A table of density of states near the Fermi level and net spin moment per atom for crystals that contain lead

We calculated the density of states near the Fermi level and net spin moment per atom of 7 crystals that contain lead with LDA, using CP2K. The results are shown in the table below. The crystal structures used here were relaxed beforehand with a different method, PBE. The mean atomic mass is given for reference. It follows from the formula and is not something the calculations produce.

| crystal | structure | DOS within 0.2 eV of the Fermi level (states/eV per atom) | net moment per atom (μB) | mean atomic mass (u) |
|---|---|---|---|---|
| TiSnPb3C3 | P3m1 | 0.544 | 0.275 | 103.0 |
| CaMnPb2 | I4/mmm | 0.711 | 0.001 | 127.4 |
| FePb | P2_13 | 1.021 | 1.308 | 131.5 |
| VCo2Pb | Heusler | 1.025 | 0.749 | 94.0 |
| MnPb | P2_13 | 0.790 | 1.882 | 131.1 |
| Cr3Fe3Pb2 | P-6m2 | 2.002 | 0.000 | 92.2 |
| CrPb | NiAs type | 0.796 | 1.748 | 129.6 |

Comparing any two crystals in the table, the one with the higher mean atomic mass will usually have the larger net spin moment per atom too. This is a general pattern rather than a rule without exceptions. One exception is given by CaMnPb2 and VCo2Pb, with values of mean atomic mass of 127.4 u and 94.0 u and values of net spin moment per atom of 0.001 μB and 0.749 μB. Here the crystal with the higher mean atomic mass, CaMnPb2, has the smaller net spin moment per atom.